## Calculated density of states near the Fermi level and volume per atom of crystals of space group P4/nmm

Below are 8 crystals of space group P4/nmm. For each one, VASP calculations at the PBE level give the density of states near the Fermi level and volume per atom shown.

```
crystal,DOS within 0.2 eV of the Fermi level (states/eV per atom),volume per atom (Å³)
BaHfGe,1.247,34.367
LaCuSb2,0.322,25.189
LaFeSi,0.922,20.057
Pt2Bi,0.501,20.051
YFeSi,0.909,17.699
MoSO,0.528,15.476
LiBe2SiGe,0.213,14.188
MnCuP,0.295,12.508
```

The density of states near the Fermi level ranges from 0.213 states/eV per atom for LiBe2SiGe up to 1.247 states/eV per atom for BaHfGe. In general, a higher density of states near the Fermi level goes with a larger volume per atom in this table. Compare YFeSi and LaCuSb2: the density of states near the Fermi level is 0.909 states/eV per atom for YFeSi and 0.322 states/eV per atom for LaCuSb2, while the volume per atom is 17.699 Å³ and 25.189 Å³. So YFeSi has the higher density of states near the Fermi level but a smaller volume per atom.